Computed values of work function and density of states near the Fermi level across films with (001) faces

Calculations with LDA in PySCF were carried out for 12 films with (001) faces. The table gives the resulting work function and density of states near the Fermi level. Prior to these calculations, all structures were relaxed with PBEsol.

| crystal | crystal structure | film | work function (eV) | DOS within 0.2 eV of the Fermi level (states/eV per atom) |
|---|---|---|---|---|
| PrAs(001) | rock salt | 5.9 Å | 4.071 | 3.28 |
| Pt2Rh3(001) | – | 9 Å, Pt at the surface | 5.913 | 1.48 |
| Rh(001) | – | 9 Å, Rh at the surface | 5.524 | 1.47 |
| Co(001) | – | 10 Å, Co at the surface | 4.509 | 1.17 |
| RuWMo(001) | – | 13 Å, Ru at the surface | 5.033 | 1.14 |
| Mo(001) | – | 11 Å, Mo at the surface | 3.429 | 0.90 |
| Re2Si(001) | I4/mmm | 9.5 Å | 5.350 | 0.90 |
| Au5Pd3Pt2(001) | – | 12 Å, Pt at the surface | 6.042 | 0.88 |
| W2MoSi6(001) | Fmmm | 6.8 Å | 4.746 | 0.70 |
| In(001) | I4/mmm | 9.0 Å | 4.216 | 0.50 |
| HfN(001) | rock salt | 4.5 Å | 3.118 | 0.43 |
| HfC(001) | rock salt | 9.2 Å | 4.783 | 0.13 |

Of the crystals in the table, Au5Pd3Pt2(001) has the largest work function at 6.042 eV, and HfN(001) the smallest at 3.118 eV. For the crystals listed, the density of states near the Fermi level gives no reliable indication of the work function.